**Computed density and mean nearest-neighbour distance of crystals that contain oxygen**

Below are the density and mean nearest-neighbour distance of 12 crystals that contain oxygen. None of these numbers are measured. They come from r2SCAN+rVV10 calculations done in VASP. The mean atomic mass column comes from the chemical formula alone, not from the calculations.

| crystal | structure | mean atomic mass (u) | density (g/cm³) | mean nearest-neighbour distance (Å) |
|---|---|---|---|---|
| Na8S3O | Pm-3m | 25 | 2.03 | 2.6000 |
| Na3SbO4 | P-43n | 32 | 3.62 | 2.0490 |
| V2AlO4 | spinel | 28 | 4.52 | 1.8676 |
| SrO | rock salt | 52 | 5.03 | 2.5761 |
| Y2O3 | R-3c | 45 | 5.19 | 2.2309 |
| Mn3MoO6 | R-3 | 36 | 5.19 | 1.9654 |
| YAlO3 | R-3c | 33 | 5.43 | 1.9545 |
| W2MoO9 | P-3m1 | 51 | 6.14 | 1.8967 |
| GeO2 | rutile | 35 | 6.24 | 1.8797 |
| PbTiO3 | R3m | 61 | 8.20 | 2.0007 |
| BiFeO3 | R3m | 63 | 8.21 | 1.9728 |
| WO2 | fluorite | 72 | 12.14 | 2.1251 |

The largest mean nearest-neighbour distance in the table belongs to Na8S3O (2.6000 Å), and the smallest to V2AlO4 (1.8676 Å). For these crystals, knowing the density does not help much in guessing the mean nearest-neighbour distance.